# Computed effective electron mass and band gap of crystals that contain magnesium

For 7 crystals that contain magnesium, the effective electron mass and band gap were calculated with PBE+D3(BJ) in Quantum ESPRESSO. The results are given below. The calculations use geometries relaxed earlier with PBE. The column for mean atomic mass is derived from the formula of each crystal and involves no calculation.

| crystal | electron mass (mₑ) | band gap (eV) | mean atomic mass (u) |
|---|---|---|---|
| MgZnTe2 (P3m1) | 0.11 | 1.2 | 86.2 |
| MgZnSe2 (P3m1) | 0.13 | 1.5 | 61.9 |
| MgZnSi2N4 (P2_1) | 0.35 | 3.5 | 25.2 |
| MgZnF4 (Cmmm) | 0.51 | 4.9 | 27.6 |
| MgZn6O7 (Imm2) | 0.17 | 0.9 | 37.8 |
| MgZnTe2 (P-4m2) | 0.13 | 1.5 | 86.2 |
| MgCdC2O6 (R-3) | 0.90 | 3.5 | 25.7 |

Across the table, MgZnF4 is at the top end of the band gap range with 4.9 eV, and MgZn6O7 is at the bottom end with 0.9 eV. As a rule, the effective electron mass rises as the band gap rises, although individual crystals deviate. Compare MgZnSe2 and MgZn6O7: the band gap is 1.5 eV for MgZnSe2 and 0.9 eV for MgZn6O7, so MgZnSe2 has the larger band gap. Its effective electron mass is nevertheless smaller, at 0.13 mₑ against 0.17 mₑ. PBE+D3(BJ) usually gives band gaps that are smaller than measured values.